For 10 crystals that contain silicon, the table gives minimum direct gaps. The values come from LDA calculations run in Quantum ESPRESSO. Before these calculations, all structures had been relaxed with PBE. Mean atomic masses come straight from the formulas, not from the calculations.

| crystal | structure | minimum direct gap (eV) | mean atomic mass (u) |
|---|---|---|---|
| Si5Ge | P31m | 0.630 | 35.51 |
| HfSiC2 | P3m1 | 0.875 | 57.65 |
| TiSiC2 | P3m1 | 0.975 | 24.99 |
| SiGeSn2O8 | Cmm2 | 1.057 | 38.84 |
| Hf5SiN8 | I-4 | 1.791 | 73.76 |
| ZnSiN2 | R-3m | 2.580 | 30.37 |
| TiSiO4 | Pmma | 3.280 | 23.32 |
| ZrSiO4 | I4_1/a | 4.194 | 30.55 |
| Si3N4 | P6_3/m | 4.280 | 20.04 |
| SiCO4 | C2 | 6.128 | 17.35 |

Crystals with a larger minimum direct gap mostly have a lower mean atomic mass. Compare Hf5SiN8 with Si5Ge. Hf5SiN8 has the larger minimum direct gap, 1.791 eV against 0.630 eV, and still its mean atomic mass of 73.76 u is higher than the 35.51 u of Si5Ge. Of all entries, SiCO4 has the largest minimum direct gap (6.128 eV) and Si5Ge the smallest (0.630 eV). The mean minimum direct gap is 3.665 eV among the 4 crystals that contain oxygen and 1.855 eV among the others.